Listed below are 14 crystals of space group Ccce with their volume per atom and lattice parameter c, as calculated with PET-OMat-S in UPET. The mean atomic mass came from the formula alone and needed no calculation.

| crystal | volume per atom (Å³) | c (Å) | mean atomic mass (u) |
|---|---|---|---|
| AuSn4 | 26.438 | 6.62 | 134.36 |
| PdSn4 | 24.902 | 6.55 | 116.25 |
| PtSn4 | 24.840 | 6.54 | 133.98 |
| In4Au | 26.052 | 6.54 | 131.25 |
| PdSb4 | 25.385 | 6.51 | 118.69 |
| IrSn4 | 23.729 | 6.46 | 133.41 |
| NiSn4 | 23.363 | 6.32 | 106.71 |
| In4Ni | 23.324 | 6.23 | 103.59 |
| Mg4Pd | 22.363 | 6.19 | 40.73 |
| AuSi4 | 16.447 | 5.62 | 61.86 |
| Al4Au | 18.349 | 5.62 | 60.98 |
| Al4Cu | 16.945 | 5.61 | 34.29 |
| Ga4Ag | 19.424 | 5.61 | 77.35 |
| Al4Co | 16.442 | 5.54 | 33.37 |

Crystals with a larger lattice parameter c tended to have a larger volume per atom as well. Compared with Ga4Ag, AuSi4 had a larger lattice parameter c, 5.62 Å against 5.61 Å, but a smaller volume per atom, 16.447 Å³ against 19.424 Å³, contrary to the tendency. Divided into the 3 crystals that contain aluminium and the remaining ones, the table gave mean values of lattice parameter c of 5.59 Å and 6.29 Å.